For 12 films that contain tantalum, the table reports the density of states near the Fermi level, mean nearest-neighbour distance and work function, computed at the PBEsol level in the unnamed plane-wave code.

| crystal | crystal structure | film | DOS within 0.2 eV of the Fermi level (states/eV per atom) | mean nearest-neighbour distance (Å) | work function (eV) |
|---|---|---|---|---|---|
| Ta5RuW4(110) | P4/mmm | 4.5 Å | 1.3 | 2.6084 | 4.68 |
| Ta4W(100) | – | 7 Å, Ta at the surface | 1.0 | 2.7023 | 4.09 |
| Ta3WMo(100) | – | 7 Å, Mo at the surface | 1.0 | 2.6360 | 4.19 |
| TaNbC(11-20) | P3m1 | 6.2 Å | 0.9 | 2.1014 | 3.56 |
| Ta2NbV2Si2Ge2(001) | – | 13 Å, V at the surface | 0.9 | 2.5868 | 5.08 |
| TaW3Mo(010) | Fmm2 | 6.7 Å | 0.9 | 2.6921 | 4.88 |
| TiTaC(11-20) | – | 9 Å, Ta at the surface | 0.8 | 2.0788 | 3.46 |
| HfTa2NbC4(010) | C2/m | 4.8 Å | 0.6 | 2.1618 | 4.00 |
| Ta10Si2C3S5(11-20) | – | 8 Å, Si at the surface | 0.5 | 2.2643 | 4.64 |
| Ta10C3S5N2(11-20) | – | 8 Å, N at the surface | 0.5 | 2.2167 | 3.99 |
| TiTaSi2Ge2(100) | C2 | 4.2 Å | 0.5 | 2.5357 | 4.38 |
| Ta2WMoN4(010) | Cm | 4.6 Å | 0.4 | 1.9860 | 3.56 |

The mean nearest-neighbour distance and the work function broadly increase together: where the mean nearest-neighbour distance is larger, the work function is usually larger. Ta4W(100) and Ta2NbV2Si2Ge2(001) run against the tendency: with a mean nearest-neighbour distance of 2.7023 Å against 2.5868 Å, Ta4W(100) has the larger mean nearest-neighbour distance, whereas its work function, 4.09 eV against 5.08 eV, is smaller.